For 9 crystals that contain nitrogen we now have maximum zone-centre phonon frequency without LO shift and volume per atom, calculated at the SevenNet-0 level in SevenNet 0.13.0. They are all in the table.

| crystal | structure | max. phonon at Γ, no LO shift (cm⁻¹) | volume per atom (Å³) |
|---|---|---|---|
| ScAlB2N4 | P3m1 | 1172.82 | 9.00 |
| HfV3N4 | P4/mmm | 610.67 | 9.53 |
| Ti4CN3 | C2/m | 617.36 | 9.72 |
| Ti2NbCN2 | Immm | 550.64 | 10.27 |
| HfTi2Nb3N6 | C2/m | 563.62 | 10.74 |
| Sc6AlN7 | C2/m | 669.26 | 11.05 |
| Hf4CN3 | C2/m | 583.79 | 11.89 |
| Zr4CN3 | C2/m | 549.01 | 12.52 |
| AlGa5Sb5N | Cm | 368.86 | 27.21 |

Volume per atom and maximum zone-centre phonon frequency without LO shift tend to move in opposite directions here: where the volume per atom is larger, the maximum zone-centre phonon frequency without LO shift is mostly lower. Compare Sc6AlN7 with HfV3N4: volume per atom is 11.05 Å³ and 9.53 Å³, maximum zone-centre phonon frequency without LO shift is 669.26 cm⁻¹ and 610.67 cm⁻¹. So Sc6AlN7 has the larger volume per atom but the higher maximum zone-centre phonon frequency without LO shift. Hf4CN3 and Ti2NbCN2 are another exception: Hf4CN3 has the larger volume per atom (11.89 Å³ against 10.27 Å³), yet its maximum zone-centre phonon frequency without LO shift is higher than that of Ti2NbCN2 (583.79 cm⁻¹ against 550.64 cm⁻¹). ScAlB2N4 comes out with the highest maximum zone-centre phonon frequency without LO shift, 1172.82 cm⁻¹. The lowest maximum zone-centre phonon frequency without LO shift belongs to AlGa5Sb5N, at 368.86 cm⁻¹.